# Crystals that contain manganese compared by volume per atom and band gap on the k-point mesh

The rows hold 9 crystals that contain manganese. Their volume per atom and band gap on the k-point mesh are calculated values, obtained with PBE+U in VASP. Zero stands for any gap under 0.1 eV. The mean atomic masses need no calculation. The formulas fix them.

| crystal | structure | volume per atom (Å³) | gap on the k-point mesh (eV) | mean atomic mass (u) |
|---|---|---|---|---|
| Gd2Mn3Cu9P7 | Pm | 14.3 | 0.0 | 60 |
| LaMn4Co3O12 | Im-3 | 10.5 | 0.0 | 36 |
| SrHoMn2O6 | Pmn2_1 | 11.6 | 0.0 | 46 |
| Sr2HoMn3O7 | Pmmm | 13.8 | 0.0 | 47 |
| Rb2Mn3PdO6 | R3m | 18.7 | 0.2 | 45 |
| Sr3Mn2O7 | I4/mmm | 12.5 | 0.6 | 40 |
| LiTbMn6O8 | R3 | 12.3 | 0.8 | 39 |
| Li5MnO4 | Aea2 | 10.0 | 1.3 | 15 |
| Na3Li3MnO4 | P6_3mc | 11.7 | 1.8 | 19 |

Averaged over the 3 crystals that contain lithium, the band gap on the k-point mesh is 1.3 eV. Over all other crystals it is 0.1 eV. Sort the rows by mean atomic mass, and the band gap on the k-point mesh mostly falls. One exception is Rb2Mn3PdO6. Its mean atomic mass is higher than that of LaMn4Co3O12, 45 u against 36 u. Yet its band gap on the k-point mesh is larger, 0.2 eV against 0.0 eV.